**Table of work function and density of states near the Fermi level for films that contain scandium**

Listed here are 7 films that contain scandium and their work function and density of states near the Fermi level, each value calculated by SIESTA 5.4.2 with WC. Geometries come from an earlier relaxation with PBE.

```
crystal	crystal structure	film	work function (eV)	DOS within 0.2 eV of the Fermi level (states/eV per atom)
LaScSi(100)	I4/mmm	4.3 Å	1.80	1.219
ScTaCo2(110)	P4/mmm	13.1 Å	3.45	0.878
ScInCu2(110)	Heusler	4.5 Å	3.99	0.732
ScAu2(001)	I4/mmm	13.2 Å	4.45	0.715
ScAuGe(11-20)	P6_3mc	4.4 Å	4.22	0.390
ScHf4N5(001)	I4/m	9.0 Å	1.89	0.295
ScVC2(11-20)	R-3m	6.1 Å	3.20	0.249
```

No clear relation between density of states near the Fermi level and work function shows in this table.